Formation energy and minimum direct gap of crystals that contain zirconium

Using GPAW with PBE, we computed the formation energy and minimum direct gap of 11 crystals that contain zirconium. The results are listed in the table.

| crystal | formation energy (eV/atom) | minimum direct gap (eV) |
|---|---|---|
| Zr2HfSi3C6 (P31m) | −0.043 | 0.945 |
| K2ZrZnO4 (F-43m) | −1.996 | 2.110 |
| ZrSiGe2O8 (Pmmm) | −2.167 | 1.284 |
| Zr4BiSb3O14 (R-3m) | −2.280 | 2.119 |
| ZrHfGe2O8 (P2) | −2.434 | 3.386 |
| Sr2ZrPbO6 (Amm2) | −2.436 | 1.165 |
| PbZrO3 (R3m) | −2.489 | 3.093 |
| ZrSiO4 (Fmmm) | −2.924 | 4.176 |
| Zr2HfSnO8 (Amm2) | −2.928 | 2.835 |
| SrCaZr2O6 (Imm2) | −3.289 | 3.729 |
| SrZrO3 (Imma) | −3.301 | 3.684 |

ZrSiO4 had the largest minimum direct gap of all the crystals, 4.176 eV, whereas the minimum direct gap of Zr2HfSi3C6 was the smallest, 0.945 eV. When the crystals were compared, those with a larger minimum direct gap mostly had a lower formation energy. An exception to this was K2ZrZnO4: its minimum direct gap (2.110 eV) was larger than that of Sr2ZrPbO6 (1.165 eV), but its formation energy (−1.996 eV/atom) was higher than that of Sr2ZrPbO6 (−2.436 eV/atom). Another exception was ZrHfGe2O8 compared with Zr2HfSnO8. With 3.386 eV, ZrHfGe2O8 had the larger minimum direct gap (against 2.835 eV for Zr2HfSnO8), yet we obtained a higher formation energy for ZrHfGe2O8, −2.434 eV/atom against −2.928 eV/atom.